A table of crystals of three elements with their effective hole mass, volume per atom and effective electron mass

Let us work through a set of 7 crystals of three elements. Their effective hole mass, volume per atom and effective electron mass were calculated with GPAW 26.7.0 at the PBEsol level and are listed below.

\begin{tabular}{lrrrr}
\hline
crystal & structure & hole mass (mₑ) & volume per atom (Å³) & electron mass (mₑ) \\
\hline
Ga3AlAs4 & Pm & 0.1 & 23.0 & 0.048 \\
YAgS2 & P-42\_1m & 0.6 & 20.9 & 0.463 \\
LaCuS2 & P2\_1/c & 0.5 & 19.9 & 0.463 \\
SiGeO4 & P2\_1/c & 1.3 & 8.7 & 0.357 \\
Al3InAs4 & P-43m & 0.2 & 24.1 & 0.140 \\
CuAgCl2 & P3m1 & 0.7 & 21.4 & 0.178 \\
HfTiO4 & R-3m & 0.6 & 9.9 & 0.956 \\
\hline
\end{tabular}

Reading down the volume per atom column, Al3InAs4 has the largest value at 24.1 Å³, and SiGeO4 has the smallest at 8.7 Å³. As a rule, a larger effective electron mass tends to come with a smaller volume per atom in this table, though not in every case. A departure from this is found for YAgS2 and SiGeO4. Although the effective electron mass of YAgS2 is larger (0.463 mₑ versus 0.357 mₑ), its volume per atom is larger (20.9 Å³ versus 8.7 Å³).